Calculated maximum atomic spin moment and gap between filled and empty levels for point defects in crystals that contain chlorine

For this exercise we calculated the maximum atomic spin moment and gap between filled and empty levels of 8 point defects in crystals that contain chlorine with PBEsol, using GPAW, and collected the results in the table. Before the calculations, all structures were relaxed with a different method, PBE.

```
crystal,crystal structure,defect,max. spin moment of an atom (μB),gap between filled and empty levels (eV)
RbVCl3,P6_3/mmc,16.7% S,2.123,0.00
Na4Br3Cl,Pm-3m,16.7% Te,0.346,0.00
Cs2HfCl6,Fm-3m,"Te-doped, cell of 36 atoms",0.346,0.00
CaClF,Pmmn,"25% Se, +1.2% biaxial strain in the (100) plane",0.343,0.00
Na2HCl,C2/m,"Se-doped, +0.5% biaxial strain in the (10-10) plane, cell of 36 atoms",0.328,0.11
Cd2HgCl6,–,"Cd vacancy, sheet, cell of 26 atoms",0.148,0.18
RbClO3,R3m,25% Sr,0.077,0.21
Li2BrCl,P4/mmm,"Pb-doped, cell of 32 atoms",0.206,0.68
```

Crystals with a larger maximum atomic spin moment mostly have a smaller gap between filled and empty levels, although this is a tendency rather than a strict rule. Pb-doped Li2BrCl and the Cd vacancy in Cd2HgCl6 go against this. The maximum atomic spin moment is larger for Pb-doped Li2BrCl (0.206 μB) than for the Cd vacancy in Cd2HgCl6 (0.148 μB), whereas the gap between filled and empty levels of Pb-doped Li2BrCl, 0.68 eV, is larger than that of the Cd vacancy in Cd2HgCl6, 0.18 eV. The maximum atomic spin moment ranges from 0.077 μB for RbClO3 with 25% Sr to 2.123 μB for RbVCl3 with 16.7% S.